Below are calculated values of the lattice parameter a, lattice parameter b, formation energy and density for 7 crystals of space group Pm that contain iodine. The method throughout was PET-MAD-S 1.6+D3(BJ), run in UPET.

| crystal | a (Å) | b (Å) | formation energy (eV/atom) | density (g/cm³) |
|---|---|---|---|---|
| Mg2CdHgI8 | 8.7188 | 4.3705 | −1.089 | 4.75 |
| As4Se3SI4 | 8.5312 | 3.9019 | −0.307 | 5.19 |
| SbAsSeSI2 | 8.6430 | 3.9968 | −0.407 | 5.23 |
| Sb4SeS3I4 | 8.6164 | 4.1007 | −0.525 | 5.31 |
| Sb4TeSeS2I4 | 8.8290 | 4.1378 | −0.481 | 5.47 |
| Sb4Se3SI4 | 8.7169 | 4.1267 | −0.496 | 5.56 |
| Bi4Se3SI4 | 8.7118 | 4.2172 | −0.633 | 6.85 |

The lattice parameter a is largest for Sb4TeSeS2I4 (8.8290 Å) and smallest for As4Se3SI4 (8.5312 Å). Taken across the table, the crystals with the larger lattice parameter a mostly show the larger lattice parameter b too.

SbAsSeSI2 goes against this: its lattice parameter a is larger than that of Sb4SeS3I4 (8.6430 Å against 8.6164 Å), yet its lattice parameter b is smaller (3.9968 Å against 4.1007 Å). Replacing one element by its heavier neighbour in the same group does not shift the lattice parameter a consistently one way, as As4Se3SI4 8.5312 Å, Sb4Se3SI4 8.7169 Å, Bi4Se3SI4 8.7118 Å shows.